Calculated volume per atom and shear modulus of crystals that contain mercury

Below are 17 crystals that contain mercury with their volume per atom and shear modulus. All values are calculated, with PET-MAD-S 1.6 in UPET.

```
crystal             structure  volume per atom (Å³)  shear modulus (GPa)
Hg3NF3                  Pm-3m                  16.0                 20.1
HgPdP4                     Pc                  18.5                 27.8
Cu2HgSiSeS3                Cm                  20.0                 26.7
Hg2PbP2                 P-4m2                  23.6                 16.2
Cd2HgS3                  P3m1                  25.6                 13.4
CdHg2S3                  P3m1                  25.9                 12.3
Cd3Hg2SeS4                R3m                  26.3                 13.7
Zn3HgTe2Se2              P3m1                  27.2                 21.4
CdHgSeS                P222_1                  27.5                 13.7
ZnHg4Se5                I-4m2                  28.2                 16.3
Mg2Hg4Te3S3              P3m1                  29.5                 14.0
CsHgCl3      cubic perovskite                  30.2                 13.9
BeCd2HgTe4                 Pm                  31.6                 17.1
CdHg4Te4S                  Cm                  33.4                 12.7
Hg4Te3Se                I-42m                  34.1                 11.8
Cd4Hg3Te6Se               R3m                  34.4                 11.4
Cs4Hg2Te3S                 Pm                  46.0                  4.2
```

The volume per atom ranges from 16.0 Å³ for Hg3NF3 to 46.0 Å³ for Cs4Hg2Te3S. Where the volume per atom is larger, the shear modulus tends to be lower. One deviation concerns BeCd2HgTe4 and Cd2HgS3: with 31.6 Å³ against 25.6 Å³, BeCd2HgTe4 has the larger volume per atom, yet its shear modulus, 17.1 GPa, is higher than the 13.4 GPa of Cd2HgS3. Compared with CdHg2S3, Mg2Hg4Te3S3 is also out of line. Its volume per atom is larger (29.5 Å³ against 25.9 Å³), whereas its shear modulus is higher (14.0 GPa against 12.3 GPa). Averaged over the 7 crystals that contain tellurium, the volume per atom is 33.7 Å³. For the rest it is 24.2 Å³.